## A table of density and elastic constant C11 for crystals that contain indium

Here are the density and elastic constant C11 I calculated for 13 crystals that contain indium, using SevenNet-0 as implemented in SevenNet. The column with the mean atomic mass needs no calculation, as it is fixed by the formula.

| crystal | density (g/cm³) | C11 (GPa) | mean atomic mass (u) |
|---|---|---|---|
| KInCu (half-Heusler) | 4.1 | 25 | 72.5 |
| In3Co (P6_3/mmc) | 6.9 | 38 | 100.8 |
| GaInBi2 (P4/mmm) | 8.8 | 39 | 150.6 |
| AlGaInSb3 (P3m1) | 5.0 | 60 | 96.1 |
| Al2In2BiAs3 (R3m) | 5.3 | 66 | 89.7 |
| Sc2GaInS6 (R3) | 3.7 | 113 | 46.7 |
| In2CS (R3m) | 5.4 | 141 | 68.4 |
| Zr3HfAlInN2 (P3m1) | 7.6 | 189 | 77.7 |
| ZnIn6SiN8 (P3m1) | 6.3 | 195 | 55.9 |
| ZrTiInN (P-6m2) | 6.9 | 199 | 67.0 |
| Zn4AlInO7 (P6_3/mmc) | 5.5 | 208 | 39.6 |
| ScGa2InO6 (P3m1) | 5.5 | 236 | 39.5 |
| ScInO3 (cubic perovskite) | 5.1 | 244 | 41.6 |

The mean atomic mass and the elastic constant C11 broadly run against each other here, so that a higher mean atomic mass usually comes with a lower elastic constant C11. Not every pair fits, though. AlGaInSb3 has a mean atomic mass of 96.1 u and KInCu one of 72.5 u, so AlGaInSb3 is the one with the higher mean atomic mass, and still its elastic constant C11 of 60 GPa is higher than the 25 GPa of KInCu. The same happens with Zr3HfAlInN2 and Sc2GaInS6. At 77.7 u, Zr3HfAlInN2 has a higher mean atomic mass than Sc2GaInS6 (46.7 u), but its elastic constant C11 (189 GPa) is still higher than that of Sc2GaInS6 (113 GPa). No crystal in the table has an elastic constant C11 above that of ScInO3, which is 244 GPa, or below that of KInCu, which is 25 GPa.